Density of states near the Fermi level and mean nearest-neighbour distance for films with (100) faces

Calculated values of density of states near the Fermi level and mean nearest-neighbour distance for 9 films with (100) faces follow. Method: r2SCAN. Program: unnamed code.

| crystal | crystal structure | film | DOS within 0.2 eV of the Fermi level (states/eV per atom) | mean nearest-neighbour distance (Å) |
|---|---|---|---|---|
| CuAg2Sn(100) | Pmn2_1 | 9.2 Å | 0.2 | 2.764 |
| AgAu2Pt3(100) | C2 | 7.0 Å | 0.7 | 2.756 |
| In2Bi2TeS3(100) | – | 12 Å, Te at the surface | 0.1 | 2.663 |
| Al3GaIn2As6(100) | C2/m | 20.4 Å | 0.3 | 2.616 |
| ZnGaCuIr(100) | I-4m2 | 9.5 Å | 0.3 | 2.536 |
| Al2NiPt(100) | I4/mmm | 6.2 Å | 0.4 | 2.502 |
| AlCu(100) | C2/m | 13.9 Å | 0.2 | 2.450 |
| Sr2Fe2Se2OF2(100) | I4/mmm | 6.0 Å | 0.1 | 2.321 |
| V8N(100) | P4_2/mnm | 8.6 Å | 1.0 | 2.200 |

The mean nearest-neighbour distance shows no clear dependence on the density of states near the Fermi level in these data.